# Calculated density of states near the Fermi level and maximum zone-centre phonon frequency without LO shift of crystals that contain germanium

Here 10 crystals that contain germanium are compared by their density of states near the Fermi level and maximum zone-centre phonon frequency without LO shift, each value calculated with PBEsol as implemented in the unnamed code.

| crystal | structure | DOS within 0.2 eV of the Fermi level (states/eV per atom) | max. phonon at Γ, no LO shift (cm⁻¹) |
|---|---|---|---|
| Cs2HgGeCl6 | Amm2 | 0.05 | 219.77 |
| Si2Ge | Fddd | 0.44 | 255.72 |
| Ge3Pb | P3m1 | 0.16 | 261.22 |
| Cu2GeSe3 | Imm2 | 0.15 | 263.41 |
| PtGe | wurtzite | 0.40 | 265.02 |
| TiNiGe | P-62m | 0.66 | 312.98 |
| Pt5Si3Ge2 | P4/mmm | 0.39 | 323.40 |
| GeSnP2 | I-42d | 0.29 | 349.42 |
| Re2SiGe | P2_1 | 0.69 | 433.11 |
| Si3GeSnC3 | R3m | 0.13 | 812.53 |

Within this table, density of states near the Fermi level and maximum zone-centre phonon frequency without LO shift show no clear relation.